For 12 crystals of four elements, the volume per atom, minimum optical phonon frequency, maximum zone-centre phonon frequency without LO shift and Poisson's ratio were calculated with PET-OMAD-S+D3(BJ) using UPET 0.3.1, and the values are given below.

```
crystal            volume per atom (Å³)  min. optical phonon at Γ (cm⁻¹)  max. phonon at Γ, no LO shift (cm⁻¹)  Poisson's ratio
ScGa2In3As6 (Cm)                  25.42                               21                                 294.8           0.3560
AlGaInAs3 (Imm2)                  23.78                               50                                 364.3           0.3013
ScGa2In3P6 (Cm)                   22.94                               35                                 385.6           0.3493
Mg2ZnCdS4 (P3m1)                  21.57                               41                                 384.8           0.3715
AlGaInP3 (Imm2)                   21.30                               66                                 434.7           0.3031
Al5GaAs2P4 (Cm)                   20.63                               63                                 447.9           0.2951
Mo4TeSe4S3 (Pm)                   18.23                               33                                 427.8           0.2502
YScInN3 (Imm2)                    12.39                              129                                 550.6           0.2541
MgZnW2O8 (P2)                     10.76                               96                                 898.6           0.3235
Li2BiAsO6 (R3)                    10.64                              119                                 640.0           0.2970
Sc2Al3InN6 (Amm2)                  9.89                               83                                 693.4           0.2308
Sc2AlGa2N5 (R3m)                   9.66                              111                                 725.5           0.2225
```

A tendency is seen for the Poisson's ratio to rise with the volume per atom: a larger volume per atom mostly goes with a higher Poisson's ratio. An exception is found in Al5GaAs2P4 and MgZnW2O8: the volume per atom of Al5GaAs2P4 is larger (20.63 Å³ against 10.76 Å³), yet its Poisson's ratio is lower (0.2951 against 0.3235).

For Mg2ZnCdS4 a Poisson's ratio of 0.3715 was obtained, the highest in the set, and for Sc2AlGa2N5 one of 0.2225, the lowest. The 3 crystals that contain nitrogen have a mean Poisson's ratio of 0.2358. For the others, the mean is 0.3163. These calculations do not establish that all of the crystals can be made. Some of them exist only on paper.